Table of formation energy, maximum atomic spin moment and band gap for crystals that contain oxygen

The 8 crystals that contain oxygen in the table come with their formation energy, maximum atomic spin moment and band gap. These are PBEsol results from the unnamed code. These results say nothing about whether each crystal can actually be made. Some are known only from calculations.

| crystal | formation energy (eV/atom) | max. spin moment of an atom (μB) | band gap (eV) |
|---|---|---|---|
| MgCoPb2O4 (P4/mmm) | -1.039 | 0.63 | 0.00 |
| Ba2Mn3As2O2 (I4/mmm) | -1.260 | 2.98 | 0.00 |
| MnSnO3 (R3c) | -1.529 | 3.89 | 0.00 |
| VPbB2O6 (R-3) | -2.177 | 0.81 | 0.00 |
| NbCrO4 (Pmn2_1) | -2.268 | 2.18 | 0.00 |
| Sr2VGeO6 (P-3m1) | -2.392 | 0.76 | 0.00 |
| Y2MnNiO6 (P-6m2) | -2.441 | 2.94 | 0.00 |
| TiV7O16 (P1) | -2.496 | 0.91 | 0.00 |

Knowing the band gap tells little about the formation energy here. Among the entries, 3 contain vanadium. Their formation energy averages -2.355 eV/atom, while the other crystals average -1.707 eV/atom. MgCoPb2O4 has the highest formation energy here (-1.039 eV/atom). TiV7O16 has the lowest (-2.496 eV/atom).